### Calculated band gap, volume per atom and density of crystals of space group Imm2 that contain arsenic

This table presents the band gap, volume per atom and density of 12 crystals of space group Imm2 that contain arsenic. The values were computed with LDA using VASP.

\begin{tabular}{lrrr}
\hline
crystal & band gap (eV) & volume per atom (Å³) & density (g/cm³) \\
\hline
Al2GaAsN2 & 0.0 & 13.425 & 4.672 \\
Nb2AsP & 0.0 & 16.119 & 7.513 \\
TaNbAs2 & 0.0 & 16.940 & 10.383 \\
Ga3AsP2 & 1.3 & 20.403 & 4.694 \\
Al2GaAsP2 & 1.3 & 20.763 & 3.473 \\
Al5SbAs2P2 & 0.8 & 22.647 & 3.435 \\
Ga2In3As2P3 & 0.3 & 23.638 & 5.105 \\
In3AsP2 & 0.2 & 25.664 & 5.191 \\
In5SbAs2P2 & 0.0 & 27.521 & 5.476 \\
In3SbAsP & 0.0 & 28.494 & 5.557 \\
Ga2In3Sb3As2 & 0.0 & 28.806 & 5.759 \\
AlIn6Sb3As4 & 0.0 & 29.317 & 5.587 \\
\hline
\end{tabular}

The values of the density and the volume per atom vary independently of each other in this table, as far as can be seen. Dividing the mean atomic mass, in u, by the volume per atom, in Å³, and multiplying by 1.6605 yields the density in g/cm³. Although the density of Al2GaAsN2 (4.672 g/cm³) is close to that of Ga3AsP2 (4.694 g/cm³), the two differ markedly in volume per atom, with 13.425 Å³ and 20.403 Å³. Those 6 crystals in the table that contain indium average 27.240 Å³ in volume per atom, while the others average 18.383 Å³. The volume per atom ranges from 13.425 Å³ for Al2GaAsN2 to 29.317 Å³ for AlIn6Sb3As4.